Lattice thermal conductivity at 300 K, Grüneisen parameter and shear modulus of crystals that contain beryllium

Each row of the table belongs to one of 11 crystals that contain beryllium and gives lattice thermal conductivity at 300 K, Grüneisen parameter and shear modulus, calculated with PET-OMAD-S in UPET 0.3.1.

```
crystal      structure  lattice thermal conductivity at 300 K (W/(m K))  Grüneisen parameter at 300 K  shear modulus (GPa)
BeTe          wurtzite                                               71                           0.7                   41
ZnBeS2            P3m1                                               32                           0.7                   46
BeS        zinc blende                                              204                           0.7                   63
ZnBeSe2          P-4m2                                               24                           0.8                   38
ZnBe3Se4         P-43m                                               29                           0.8                   44
Zn3BeSe4         P-43m                                               16                           0.8                   34
BeO           P4_2/mnm                                              182                           0.9                  115
BeCdTeSe          Pmm2                                                9                           0.9                   24
BeO           wurtzite                                              347                           1.0                  143
Be2TeS           P-4m2                                               54                           1.2                   49
Be2C      antifluorite                                              106                           1.3                  216
```

Of the crystals in the table, BeO (wurtzite) has the highest lattice thermal conductivity at 300 K, 347 W/(m K), and BeCdTeSe the lowest lattice thermal conductivity at 300 K, 9 W/(m K). In most cases, the shear modulus is higher where the lattice thermal conductivity at 300 K is higher. Compare BeTe with ZnBeS2: BeTe has the higher lattice thermal conductivity at 300 K, 71 W/(m K) against 32 W/(m K), and still its shear modulus (41 GPa) is lower than that of ZnBeS2 (46 GPa). The 4 crystals that contain selenium have a mean lattice thermal conductivity at 300 K of 20 W/(m K), the others one of 142 W/(m K).